# Films with (11-20) faces that contain sulfur: minimum direct gap, ionisation energy and electron affinity

Calculations with LDA, carried out in GPAW, yielded the minimum direct gap, ionisation energy and electron affinity of the 11 films with (11-20) faces that contain sulfur shown in the table. The structures used had been relaxed beforehand with PBE.

```
crystal,crystal structure,film,minimum direct gap (eV),ionisation energy (eV),electron affinity (eV)
CdHg2S3(11-20),P3m1,8.5 Å,0.9,5.986,5.1
CdHgS2(11-20),–,"8 Å, S at the surface",1.0,6.062,5.0
CdHgSeS(11-20),R3m,8.6 Å,0.9,5.904,5.0
ZnHg2SeS2(11-20),P3m1,8.3 Å,0.9,5.912,5.0
Cd2HgSeS2(11-20),P3m1,6.4 Å,1.2,5.931,4.7
Cd2SeS(11-20),R-3m,4.0 Å,1.0,5.585,4.6
SnPb2SeS2(11-20),P3m1,6.4 Å,0.7,4.706,4.2
ZnS(11-20),wurtzite,7.7 Å,2.5,6.442,4.0
MgZnSeS(11-20),P3m1,8.1 Å,2.4,6.368,4.0
CdZnS2(11-20),R3m,4.0 Å,2.4,6.351,3.9
Ca2Zn2SeS3(11-20),P3m1,4.2 Å,2.6,5.822,3.2
```

- Crystals with a larger minimum direct gap tend to have a smaller electron affinity.
- The tendency is not followed by CdHgS2(11-20) and SnPb2SeS2(11-20). Although the minimum direct gap of CdHgS2(11-20) is larger (1.0 eV against 0.7 eV), its electron affinity is larger than that of SnPb2SeS2(11-20) (5.0 eV against 4.2 eV).
- With 2.6 eV, the minimum direct gap of Ca2Zn2SeS3(11-20) is the largest in the table. That of SnPb2SeS2(11-20), 0.7 eV, is the smallest.